### Computed Young's modulus, minimum optical phonon frequency and volume per atom of crystals of space group Imm2

The Young's modulus, minimum optical phonon frequency and volume per atom of 9 crystals of space group Imm2, calculated at the PET-OMAD-S level with UPET, are listed in the table.

| crystal | Young's modulus (GPa) | min. optical phonon at Γ (cm⁻¹) | volume per atom (Å³) |
|---|---|---|---|
| In7Sb3As3P | 56.55 | 29 | 30.414 |
| Ga2In3Sb3As2 | 59.88 | 36 | 29.573 |
| Al2Ga2InAs5 | 83.54 | 47 | 23.833 |
| Al3GaInAs5 | 83.66 | 48 | 23.868 |
| TaNbBi2 | 115.57 | 82 | 22.403 |
| Al2BAsP2 | 135.73 | 133 | 17.932 |
| Nb2AsP | 218.03 | 150 | 16.386 |
| Si2GeSn3N8 | 341.67 | 128 | 10.984 |
| TaMoC2 | 445.59 | 199 | 10.719 |

The upper end of the volume per atom range is occupied by In7Sb3As3P (30.414 Å³) and the lower end by TaMoC2 (10.719 Å³). A higher Young's modulus is generally accompanied by a smaller volume per atom, although the trend is not strict. An exception is provided by Al3GaInAs5 and Al2Ga2InAs5: Al3GaInAs5 has the higher Young's modulus (83.66 GPa against 83.54 GPa), yet its volume per atom is larger (23.868 Å³ against 23.833 Å³). The 4 crystals that contain indium show a mean volume per atom of 26.922 Å³, compared with 15.685 Å³ for the remaining ones.